### Calculated distance to the site's neighbours, substitution energy and density of states near the Fermi level for point defects in crystals that contain calcium

Here I have collected distance to the site's neighbours, substitution energy and density of states near the Fermi level for 6 point defects in crystals that contain calcium. All values were calculated with PBE, using GPAW 26.7.0.

<table>
<tr><th>crystal</th><th>crystal structure</th><th>defect</th><th>mean distance to neighbours (Å)</th><th>substitution energy (eV)</th><th>DOS within 0.4 eV of the Fermi level (states/eV per atom)</th></tr>
<tr><td>Ca2ZnGe3H2</td><td>Pm</td><td>Sr-doped, cell of 32 atoms</td><td>2.538</td><td>-0.1</td><td>0.07</td></tr>
<tr><td>CaBe2Ge2</td><td>P4/nmm</td><td>Al-doped, cell of 30 atoms</td><td>2.525</td><td>0.0</td><td>0.15</td></tr>
<tr><td>CaAl2Ge2</td><td>P-3m1</td><td>Ga-doped, cell of 30 atoms</td><td>2.602</td><td>0.2</td><td>0.13</td></tr>
<tr><td>CaPt2</td><td>cubic Laves</td><td>Hf-doped, cell of 24 atoms</td><td>3.180</td><td>1.0</td><td>0.63</td></tr>
<tr><td>CaAl2Si2</td><td>P-3m1</td><td>Pb-doped, cell of 30 atoms</td><td>2.732</td><td>1.5</td><td>0.16</td></tr>
<tr><td>BaCaSi4</td><td>P2/m</td><td>Rb-doped, cell of 24 atoms</td><td>3.281</td><td>1.5</td><td>0.22</td></tr>
</table>

Broadly, a higher substitution energy comes with a larger distance to the site's neighbours in this table, although the pattern is not strict. Compare Al-doped CaBe2Ge2 and Sr-doped Ca2ZnGe3H2: substitution energy 0.0 eV and -0.1 eV, distance to the site's neighbours 2.525 Å and 2.538 Å. Here the crystal with the higher substitution energy has the smaller distance to the site's neighbours, against the trend. Rb-doped BaCaSi4 has the largest distance to the site's neighbours here, at 3.281 Å, and Al-doped CaBe2Ge2 the smallest, at 2.525 Å. Among the 3 crystals that contain germanium, the mean distance to the site's neighbours is 2.555 Å, compared with 3.064 Å for the remaining ones.